Here we turn to 11 crystals that contain phosphorus. Their volume per atom, density and density of states near the Fermi level, as listed in the table, come from calculations with PBEsol performed in VASP 6.6.1. Only the mean atomic mass is independent of the calculations. It is obtained from the formula of each crystal.

```json
[
  {"crystal": "Lu4Sb2AsP", "structure": "P2/m", "volume per atom (Å³)": 23.94, "density (g/cm³)": 9.10, "mean atomic mass (u)": 131.16, "DOS within 0.2 eV of the Fermi level (states/eV per atom)": 0.2},
  {"crystal": "Ga3Bi2P", "structure": "Imm2", "volume per atom (Å³)": 27.23, "density (g/cm³)": 6.69, "mean atomic mass (u)": 109.68, "DOS within 0.2 eV of the Fermi level (states/eV per atom)": 0.1},
  {"crystal": "ZnSnSbP", "structure": "Pmm2", "volume per atom (Å³)": 26.42, "density (g/cm³)": 5.29, "mean atomic mass (u)": 84.21, "DOS within 0.2 eV of the Fermi level (states/eV per atom)": 0.1},
  {"crystal": "WP2", "structure": "I4/mcm", "volume per atom (Å³)": 14.31, "density (g/cm³)": 9.51, "mean atomic mass (u)": 81.93, "DOS within 0.2 eV of the Fermi level (states/eV per atom)": 0.5},
  {"crystal": "ZnAuP3", "structure": "C2/m", "volume per atom (Å³)": 17.93, "density (g/cm³)": 6.58, "mean atomic mass (u)": 71.05, "DOS within 0.2 eV of the Fermi level (states/eV per atom)": 0.2},
  {"crystal": "GaBSbP", "structure": "R3m", "volume per atom (Å³)": 17.85, "density (g/cm³)": 5.43, "mean atomic mass (u)": 58.32, "DOS within 0.2 eV of the Fermi level (states/eV per atom)": 0.3},
  {"crystal": "Sc2InP3", "structure": "P-6m2", "volume per atom (Å³)": 19.32, "density (g/cm³)": 4.26, "mean atomic mass (u)": 49.61, "DOS within 0.2 eV of the Fermi level (states/eV per atom)": 0.2},
  {"crystal": "AlSbPN", "structure": "P3m1", "volume per atom (Å³)": 18.92, "density (g/cm³)": 4.25, "mean atomic mass (u)": 48.43, "DOS within 0.2 eV of the Fermi level (states/eV per atom)": 0.3},
  {"crystal": "VNiP", "structure": "half-Heusler", "volume per atom (Å³)": 12.97, "density (g/cm³)": 6.00, "mean atomic mass (u)": 46.87, "DOS within 0.2 eV of the Fermi level (states/eV per atom)": 0.9},
  {"crystal": "MgNiP", "structure": "half-Heusler", "volume per atom (Å³)": 14.23, "density (g/cm³)": 4.43, "mean atomic mass (u)": 37.99, "DOS within 0.2 eV of the Fermi level (states/eV per atom)": 0.5},
  {"crystal": "CrP2", "structure": "C2/m", "volume per atom (Å³)": 12.25, "density (g/cm³)": 5.15, "mean atomic mass (u)": 37.98, "DOS within 0.2 eV of the Fermi level (states/eV per atom)": 0.2}
]
```

The table shows a general tendency for the density to rise with the mean atomic mass, even if individual crystals depart from it. Counter to this trend, the mean atomic mass of AlSbPN (48.43 u) is higher than that of CrP2 (37.98 u), and yet the density of AlSbPN (4.25 g/cm³) is lower than that of CrP2 (5.15 g/cm³). Although the atoms of AlSbPN are heavier on average than those of CrP2, AlSbPN has the lower density. Each atom takes up more room, 18.92 Å³ against 12.25 Å³. Density being mean atomic mass divided by volume per atom, this difference in volume decides the matter. In the case of Ga3Bi2P and WP2, the trend fails as well. With 109.68 u, the mean atomic mass of Ga3Bi2P is higher than that of WP2 (81.93 u), whereas the density of Ga3Bi2P, at 6.69 g/cm³, is lower than the 9.51 g/cm³ of WP2. In Ga3Bi2P each atom occupies more space than in WP2, at 27.23 Å³ compared with 14.31 Å³. That alone explains why Ga3Bi2P is the less dense crystal, even with its heavier atoms, since density is mean atomic mass divided by volume per atom.